Crystals of three elements, calculated basal-plane product of resistivity and mean free path, Poisson's ratio, formation energy and maximum zone-centre phonon frequency without LO shift

Calculations with PBEsol in the unnamed plane-wave code gave the basal-plane product of resistivity and mean free path, Poisson's ratio, formation energy and maximum zone-centre phonon frequency without LO shift of 8 crystals of three elements, which are listed here.

| crystal | structure | basal-plane product of resistivity and mean free path (×10⁻¹⁶ Ω m²) | Poisson's ratio | formation energy (eV/atom) | max. phonon at Γ, no LO shift (cm⁻¹) |
|---|---|---|---|---|---|
| Cu2PtRh | I4/mmm | 5.332 | 0.3663 | 0.0309 | 256.93 |
| HfTiB2 | P4/mmm | 6.641 | 0.2843 | -0.3455 | 633.17 |
| Ti2NiW | P4/mmm | 7.549 | 0.3474 | -0.2195 | 305.79 |
| Ag2AuPd | P-6m2 | 8.493 | 0.3731 | -0.0416 | 196.58 |
| TiAl2Rh | P4/mmm | 8.576 | 0.3089 | -0.6373 | 388.50 |
| Zr2Hf2O | P4/mmm | 10.706 | 0.2768 | -1.1275 | 465.86 |
| LaCdGe | P6_3mc | 15.912 | 0.2535 | -0.5812 | 213.86 |
| Ta2Al3Ni | R-3m | 16.911 | 0.2152 | -0.4610 | 554.10 |

Of the crystals listed, Ta2Al3Ni has the largest basal-plane product of resistivity and mean free path (16.911 ×10⁻¹⁶ Ω m²) and Cu2PtRh the smallest basal-plane product of resistivity and mean free path (5.332 ×10⁻¹⁶ Ω m²). In most cases, a larger basal-plane product of resistivity and mean free path goes with a lower Poisson's ratio. Ag2AuPd and HfTiB2 run against this tendency: Ag2AuPd has the larger basal-plane product of resistivity and mean free path (8.493 ×10⁻¹⁶ Ω m² against 6.641 ×10⁻¹⁶ Ω m²), yet its Poisson's ratio is higher (0.3731 against 0.2843). The 3 crystals that contain titanium have a mean basal-plane product of resistivity and mean free path of 7.589 ×10⁻¹⁶ Ω m², the others one of 11.471 ×10⁻¹⁶ Ω m².